Below you'll find maximum atomic spin moments for 10 crystals that contain nickel. These are calculated values. I used Quantum ESPRESSO with AM05. All crystal structures come from an earlier relaxation with PBE. The mean atomic mass column comes straight from the formula, not from the calculations. The calculations say nothing about whether each crystal can be made. Some of them exist only on paper.

| crystal | structure | max. spin moment of an atom (μB) | mean atomic mass (u) |
|---|---|---|---|
| HfNiO3 | R-3 | 1.6 | 57.0 |
| NiAs2O6 | P-31m | 1.6 | 33.8 |
| Fe2CoNiB4 | Pm | 0.8 | 34.1 |
| Ni2Cu3Ir | P3m1 | 0.6 | 83.4 |
| Sr2FeNiO6 | P4/mmm | 2.6 | 38.6 |
| Fe2CoNi2Pt3 | Pmm2 | 3.0 | 109.2 |
| LiVNiO4 | Cmcm | 1.5 | 25.8 |
| CoNiO2 | Pmmm | 2.4 | 37.4 |
| NiAg | R-3m | 0.4 | 83.3 |
| NiCu3PtIr | P3m1 | 0.6 | 106.1 |

The largest maximum atomic spin moment in the table belongs to Fe2CoNi2Pt3 (3.0 μB). The smallest belongs to NiAg (0.4 μB). Mean atomic mass and maximum atomic spin moment don't seem related here. Neither one tells you much about the other.